Band gap, mean nearest-neighbour distance and effective hole mass of crystals of space group Cm that contain phosphorus

Listed below are 10 crystals of space group Cm that contain phosphorus with their band gap, mean nearest-neighbour distance and effective hole mass, as computed with PBEsol in VASP.

| crystal | band gap (eV) | mean nearest-neighbour distance (Å) | hole mass (mₑ) |
|---|---|---|---|
| AlIn4As3P2 | 0.305 | 2.51 | 0.1 |
| AlIn5P6 | 0.896 | 2.48 | 0.2 |
| AlInSbP | 0.460 | 2.53 | 0.2 |
| AlGa3In2AsP5 | 0.992 | 2.40 | 0.2 |
| Al6Sb2As3P | 1.012 | 2.46 | 0.2 |
| Al5GaSbAs3P2 | 0.848 | 2.43 | 0.3 |
| Al5As2P3 | 1.310 | 2.39 | 0.3 |
| Al4GaP5 | 1.454 | 2.36 | 0.3 |
| ScAl2B5P8 | 0.297 | 2.07 | 0.4 |
| AlB3P2N2 | 0.661 | 1.74 | 0.4 |

Crystals with a larger mean nearest-neighbour distance generally have a smaller effective hole mass. AlInSbP and AlIn4As3P2 are one exception. AlInSbP has the larger mean nearest-neighbour distance of the two, 2.53 Å compared with 2.51 Å, while its effective hole mass, 0.2 mₑ, is larger than that of AlIn4As3P2, 0.1 mₑ.